Computed mean nearest-neighbour distance and maximum zone-centre phonon frequency without LO shift for crystals of space group I-4m2

The table holds 10 crystals of space group I-4m2. It lists their mean nearest-neighbour distance and maximum zone-centre phonon frequency without LO shift. VASP was used to compute these with r2SCAN. The column for mean atomic mass needs no calculation. It follows directly from the formula.

| crystal | mean nearest-neighbour distance (Å) | mean atomic mass (u) | max. phonon at Γ, no LO shift (cm⁻¹) |
|---|---|---|---|
| Sc2H2C | 2.0304 | 20.8 | 1661.97 |
| NbAlO4 | 1.9242 | 30.6 | 711.06 |
| Y2H2C | 2.2073 | 38.4 | 1528.46 |
| La2H2C | 2.4114 | 58.4 | 1222.61 |
| GaIn2P3 | 2.4693 | 65.4 | 348.59 |
| Be2Cd3Se4S | 2.4397 | 70.3 | 507.91 |
| Cd2HgS3 | 2.5510 | 86.9 | 282.53 |
| Ga2InSb2As | 2.6165 | 95.5 | 234.38 |
| Ga2InSb3 | 2.6973 | 103.3 | 216.34 |
| In3Sb2As | 2.7567 | 110.5 | 196.27 |

Crystals with a higher maximum zone-centre phonon frequency without LO shift mostly have a lower mean atomic mass. This is a tendency, not a strict rule. An exception: Y2H2C has a maximum zone-centre phonon frequency without LO shift of 1528.46 cm⁻¹, above the 711.06 cm⁻¹ of NbAlO4. Its mean atomic mass, 38.4 u, is higher than the 30.6 u of NbAlO4. Only one element differs along Sc2H2C 1661.97 cm⁻¹, Y2H2C 1528.46 cm⁻¹, La2H2C 1222.61 cm⁻¹. It moves down the periodic table within its group. The maximum zone-centre phonon frequency without LO shift goes down each time.